We report calculated Grüneisen parameter, product of resistivity and mean free path and Drude plasma energy for 7 crystals with the half-Heusler structure. Calculations used PBEsol in VASP.

```
crystal	Grüneisen parameter at 300 K	resistivity × mean free path (×10⁻¹⁶ Ω m²)	Drude plasma energy (eV)
MgAuSn	1.803	12.1	6.6
MgNiBi	1.689	11.3	5.6
TiNiSb	1.715	10.7	3.6
MgCuSn	1.647	10.7	7.0
MgCuBi	1.743	27.1	3.9
VRuSi	1.495	7.4	4.3
TaNiSi	1.616	9.2	4.7
```

Among the listed crystals, Grüneisen parameter is largest for MgAuSn (1.803) and smallest for VRuSi (1.495). In most cases the product of resistivity and mean free path is larger where the Grüneisen parameter is larger.

MgAuSn deviates from this trend: its Grüneisen parameter (1.803) exceeds that of MgCuBi (1.743), yet its product of resistivity and mean free path (12.1 ×10⁻¹⁶ Ω m²) is smaller than that of MgCuBi (27.1 ×10⁻¹⁶ Ω m²). The 4 crystals that contain magnesium have a mean Grüneisen parameter of 1.720, against 1.609 for the remainder.